### Crystals of space group Pmm2 that contain germanium: bulk modulus, density and shear modulus

The table covers 8 crystals of space group Pmm2 that contain germanium. Their bulk modulus, density and shear modulus were not measured but calculated, using PET-OMat-S as implemented in UPET 0.3.1.

| crystal | bulk modulus (GPa) | density (g/cm³) | shear modulus (GPa) |
|---|---|---|---|
| Si3GeC2 | 136 | 3.74 | 89.25 |
| Ge2SnAs | 62 | 6.38 | 26.59 |
| Ge5Pb3 | 39 | 6.65 | 11.51 |
| Ti2TaNbSi2Ge2 | 143 | 7.41 | 43.33 |
| Cu3Ag3GeSn | 89 | 8.97 | 20.91 |
| NiPtSiGe | 149 | 10.37 | 45.28 |
| Zr2Hf4Ni3Pt3Ge6 | 139 | 10.56 | 67.41 |
| IrMoSiGe | 209 | 11.29 | 59.93 |

Of all entries, IrMoSiGe had the highest density, at 11.29 g/cm³, and Si3GeC2 the lowest, at 3.74 g/cm³. In most pairs of crystals, the one with the higher density also had the higher bulk modulus. Ge5Pb3 and Si3GeC2 did not fit this. The density of Ge5Pb3 was higher (6.65 g/cm³ against 3.74 g/cm³), but its bulk modulus, 39 GPa, was lower than the 136 GPa of Si3GeC2.